# Crystals that contain niobium: densities of states near the Fermi level

Using PBEsol in FLEUR MaX-R8.1, the densities of states near the Fermi level were calculated for 11 crystals that contain niobium, and these values make up the table below. The crystal structures used here had already been relaxed with PBE before these calculations were carried out. The mean atomic mass is included for comparison, and it is obtained from the chemical formula rather than from the calculations.

| crystal | mean atomic mass (u) | DOS within 0.2 eV of the Fermi level (states/eV per atom) |
|---|---|---|
| Nb2VN3 (P-6m2) | 46 | 0.149 |
| Ti2NbMoSi4 (Pmm2) | 50 | 0.513 |
| NbVSi2 (Pmmm) | 50 | 0.641 |
| NbMoSi4 (Cmmm) | 50 | 0.291 |
| Nb5CN4 (R-3m) | 53 | 0.483 |
| NbMoN2 (P6_3/mmc) | 54 | 0.332 |
| HfTiNbN3 (P3m1) | 60 | 0.408 |
| HfNbCo4Si4 (Cmmm) | 62 | 0.503 |
| TaNb4N5 (R-3m) | 62 | 0.475 |
| Nb2BiSbS4 (P-3m1) | 81 | 0.242 |
| TaNb (P4/mmm) | 137 | 1.201 |

Comparing the density of states near the Fermi level with the mean atomic mass, no clear relation between the two can be seen for these crystals. Of all the crystals in the table, TaNb has the highest density of states near the Fermi level at 1.201 states/eV per atom, while Nb2VN3 has the lowest density of states near the Fermi level at 0.149 states/eV per atom.